**Computed density of states near the Fermi level and work function of films that contain gold**

Listed below are the density of states near the Fermi level and work function of 11 films that contain gold. The values were calculated with SIESTA 5.4.2 at the PBE level. Prior to these calculations, all structures were relaxed with PBEsol.

| crystal | crystal structure | film | DOS within 0.2 eV of the Fermi level (states/eV per atom) | work function (eV) |
|---|---|---|---|---|
| Ag2Au3(001) | Immm | 7.2 Å | 0.3 | 4.1 |
| Li2Mg3Au(10-10) | P-3m1 | 16.1 Å | 0.4 | 2.7 |
| InAu3(100) | Pmmn | 4.7 Å | 0.4 | 4.6 |
| CuAu(110) | P4/mmm | 4.0 Å | 0.3 | 5.0 |
| CuAu2Sn3(11-20) | R-3c | 3.7 Å | 0.6 | 4.2 |
| Hf2Au(110) | I4/mmm | 6.8 Å | 1.4 | 3.4 |
| Tl2Au(101) | I4/mcm | 4.4 Å | 0.5 | 3.5 |
| AuPt3Ru(001) | – | 14 Å, Au at the surface | 1.2 | 4.6 |
| AuPd3(111) | Cu3Au type | 4.5 Å | 1.6 | 5.3 |
| BeAu(001) | P2_13 | 4.7 Å | 0.4 | 4.9 |
| AuPd(001) | P2/m | 4.6 Å | 0.8 | 5.4 |

- Among the crystals listed, AuPd(001) exhibits the largest work function, at 5.4 eV, while Li2Mg3Au(10-10) exhibits the smallest, at 2.7 eV.
- The work function and the density of states near the Fermi level of the listed crystals do not appear to be correlated in any clear way.
- Similar work functions are obtained for AuPd3(111) and AuPd(001) (5.3 eV against 5.4 eV), whereas their densities of states near the Fermi level are clearly distinct (1.6 states/eV per atom against 0.8 states/eV per atom).